The following table reports calculated values of the ionisation energy and band gap for 14 films with (11-20) faces, obtained at the PBEsol level in VASP.

| crystal | crystal structure | film | ionisation energy (eV) | band gap (eV) |
|---|---|---|---|---|
| In5As2P3(11-20) | R3m | 6.3 Å | 5.09 | 0.465 |
| Zn5Si5C5S3O2(11-20) | – | 8 Å, O at the surface | 4.57 | 0.491 |
| In4As2PN(11-20) | R3m | 6.1 Å | 5.01 | 0.529 |
| SnPb4Te5(11-20) | R-3m | 4.5 Å | 4.65 | 0.937 |
| GaAlAs2(11-20) | – | 8 Å, As at the surface | 5.21 | 1.002 |
| SiSnC(11-20) | P3m1 | 3.6 Å | 5.14 | 1.084 |
| CaZn2P2(11-20) | P-3m1 | 8.0 Å | 4.22 | 1.226 |
| Si2GeSn(11-20) | P3m1 | 8.1 Å, H-capped | 4.72 | 1.305 |
| Sr2PH(11-20) | P3m1 | 8.8 Å | 3.29 | 1.341 |
| SiGe2(11-20) | P3m1 | 5.9 Å, H-capped | 4.65 | 1.435 |
| ScInN2(11-20) | P3m1 | 3.5 Å | 4.54 | 1.564 |
| CuScO2(11-20) | P6_3/mmc | 4.8 Å | 4.18 | 2.017 |
| Li2NbSbO6(11-20) | R-3 | 10.3 Å | 7.24 | 2.232 |
| Zn2SeS(11-20) | P3m1 | 7.8 Å | 6.01 | 2.429 |

At one end of the range of band gaps stands Zn2SeS(11-20) with 2.429 eV, at the other In5As2P3(11-20) with 0.465 eV. Within this table, the band gap and the ionisation energy show no clear relation to each other.